## Calculated distance to the site's neighbours, maximum gap near the Fermi level and change in volume per atom for point defects in crystals that contain silicon

Calculated with PBEsol in VASP 6.6.1: distance to the site's neighbours, maximum gap near the Fermi level and change in volume per atom of 9 point defects in crystals that contain silicon.

```
crystal	crystal structure	defect	mean distance to neighbours (Å)	max. gap near the Fermi level (eV)	change in volume (%)
Si7Ge	R3m	Sb-doped, cell of 32 atoms	2.558	0.33	1.12
Si	diamond	Fe-doped, cell of 32 atoms	2.230	0.37	-1.17
Si3Ge3N8	Imm2	In-doped, cell of 28 atoms	2.140	1.22	4.57
SiC	wurtzite	Ge-doped, cell of 48 atoms	1.956	2.13	0.58
MgSiO3	C2/c	8.33% N	1.689	2.82	1.36
Zn2SiSnN4	Pc	25% Al	1.897	1.42	0.54
SiO2	P3_121	Ga-doped, cell of 27 atoms	1.812	5.19	3.18
Si7SnC8	R3m	4.76% P	1.836	0.35	-0.26
Si3GeO8	Cmmm	8.33% Sb	2.030	2.60	4.24
```

Sorting by maximum gap near the Fermi level brings out an inverse trend. A larger maximum gap near the Fermi level generally means a smaller distance to the site's neighbours. Against the trend, Si3GeO8 with 8.33% Sb has a larger maximum gap near the Fermi level than Si7SnC8 with 4.76% P, 2.60 eV against 0.35 eV, and a distance to the site's neighbours that is larger, 2.030 Å against 1.836 Å. 5.19 eV for Ga-doped SiO2 is the largest maximum gap near the Fermi level listed. The smallest is 0.33 eV, for Sb-doped Si7Ge.